Here are 9 crystals that contain cadmium, each with its volume per atom, density and formation energy as calculated using SevenNet-0+D3(BJ) in SevenNet.

| crystal | volume per atom (Å³) | density (g/cm³) | formation energy (eV/atom) |
|---|---|---|---|
| Mg8ZnCdO10 (C2/m) | 9.83 | 4.50 | -2.52 |
| CaMgCd2Cl8 (P2_1/m) | 24.92 | 3.18 | -1.78 |
| ZnCdP2O6 (R3) | 14.96 | 3.73 | -1.52 |
| Zn3CdO4 (Cm) | 13.19 | 5.86 | -1.35 |
| ZnCd2O3 (Imm2) | 15.02 | 6.23 | -1.17 |
| CdH2O2 (P3m1) | 10.77 | 4.52 | -0.94 |
| Zn4CdSe5 (I-4m2) | 23.85 | 5.35 | -0.65 |
| MgCdHg2Te4 (Pc) | 34.56 | 6.30 | -0.34 |
| CdGeAs2 (I-42d) | 25.31 | 5.49 | -0.05 |

The density and the formation energy move together for most of these crystals, a higher density generally coming with a higher formation energy. The comparison of Zn3CdO4 with CdH2O2 goes against the trend. With 5.86 g/cm³ to 4.52 g/cm³, Zn3CdO4 has the higher density, but with -1.35 eV/atom to -0.94 eV/atom, its formation energy is the lower of the two. With a density of 4.50 g/cm³, Mg8ZnCdO10 nearly matches CdH2O2 at 4.52 g/cm³, yet the two part company on formation energy, with -2.52 eV/atom and -0.94 eV/atom.